Listed here are 12 films that contain gold with their surface energy and work function, calculated at the PBE level using VASP 6.6.1.

```
crystal          crystal structure    film  surface energy (J/m²)  work function (eV)
AuPt(110)                   P4/mmm  12.1 Å                   1.35                5.50
CuAu2Pt3(100)                 C2/m   4.3 Å                   1.53                5.42
AuPd(110)                CsCl type   6.8 Å                   1.12                5.30
CuAu(110)                   P4/mmm  12.3 Å                   1.07                4.86
LiAuSn(10-10)             P6_3/mmc  12.3 Å                   0.89                4.62
ZnAu(11-20)              NiAs type   8.1 Å                   0.58                4.29
InAu(110)                   P4/mmm   5.3 Å                   0.36                4.28
GaAu(001)                     Pnma   9.7 Å                   0.75                4.21
AuPdSn8(010)                  C222   5.9 Å                   0.26                4.10
MgAu(110)                CsCl type  18.7 Å                   0.81                4.10
NaCdAu2Ge2(100)               Imm2   6.4 Å                   0.53                3.93
LaMgAlAu(110)                F-43m   7.6 Å                   0.80                3.52
```

Where one crystal has a higher surface energy than another, its work function is in most cases larger too. The tendency does not hold for LaMgAlAu(110) and InAu(110). The surface energy is 0.80 J/m² for LaMgAlAu(110) and 0.36 J/m² for InAu(110), so it is higher for LaMgAlAu(110), whereas the work function of LaMgAlAu(110) (3.52 eV) is smaller than that of InAu(110) (4.28 eV). Of the crystals in the table, CuAu2Pt3(100) has the highest surface energy (1.53 J/m²) and AuPdSn8(010) the lowest (0.26 J/m²).